The following table gives lattice parameter a and c/a ratio for 6 crystals of space group P4/mmm. The values were obtained from PBEsol calculations performed with the unnamed plane-wave code. The mean atomic mass requires no calculation beyond the formula and is given for reference.

<table>
<tr><th>crystal</th><th>a (Å)</th><th>c/a</th><th>mean atomic mass (u)</th></tr>
<tr><td>CoPt</td><td>2.659</td><td>1.377</td><td>127.01</td></tr>
<tr><td>NbRu</td><td>3.021</td><td>1.123</td><td>96.99</td></tr>
<tr><td>CuAu</td><td>2.804</td><td>1.264</td><td>130.26</td></tr>
<tr><td>Ba2CuHgO4</td><td>3.853</td><td>2.479</td><td>75.35</td></tr>
<tr><td>MnIr</td><td>2.623</td><td>1.378</td><td>123.58</td></tr>
<tr><td>TaRu</td><td>3.025</td><td>1.120</td><td>141.01</td></tr>
</table>

The largest c/a ratio in the table belongs to Ba2CuHgO4 (2.479). The smallest belongs to TaRu (1.120). A higher mean atomic mass is, for the most part, accompanied by a smaller c/a ratio. CoPt and NbRu run against this tendency. The mean atomic mass of CoPt is higher (127.01 u against 96.99 u), yet its c/a ratio is larger (1.377 against 1.123).